Calculated transverse speed of sound and elastic constant C33 of crystals of two elements

This table holds calculated transverse speed of sound and elastic constant C33 for 14 crystals of two elements. The calculations used rev-vdW-DF2 and were run in CP2K 2026.2. Mean atomic masses are given from the formula and are not calculation results.

| crystal | transverse speed of sound (km/s) | mean atomic mass (u) | C33 (GPa) |
|---|---|---|---|
| SiC3 (P-4m2) | 8.972 | 16.03 | 663.24 |
| GeC3 (P-4m2) | 6.634 | 27.17 | 590.52 |
| NbN (I4_1md) | 5.363 | 53.46 | 614.99 |
| AlP (wurtzite) | 4.491 | 28.98 | 174.73 |
| NbP (I4_1md) | 4.135 | 61.94 | 268.97 |
| TaB2 (P6/mmm) | 4.008 | 67.52 | 445.96 |
| Ge3C (R3m) | 3.083 | 57.48 | 193.02 |
| InN (wurtzite) | 2.769 | 64.41 | 210.26 |
| GeS (R3m) | 2.633 | 52.34 | 43.89 |
| GeSe (R3m) | 2.217 | 75.80 | 40.30 |
| B2Te5 (I4/m) | 2.099 | 94.23 | 112.79 |
| PbS (rock salt) | 2.045 | 119.63 | 79.97 |
| IrPb (NiAs type) | 1.613 | 199.71 | 187.71 |
| PtPb (NiAs type) | 1.495 | 201.14 | 201.20 |

Where the elastic constant C33 is higher, the transverse speed of sound is mostly higher too. PtPb and GeS go against this tendency. PtPb has the higher elastic constant C33 of the two (201.20 GPa against 43.89 GPa). Yet its transverse speed of sound is lower: 1.495 km/s against 2.633 km/s. For SiC3 the elastic constant C33 is 663.24 GPa, the highest value here. For GeSe it is 40.30 GPa, the lowest value. Averaged over the 3 crystals that contain carbon, the elastic constant C33 is 482.26 GPa. Over the remaining crystals it is 216.43 GPa.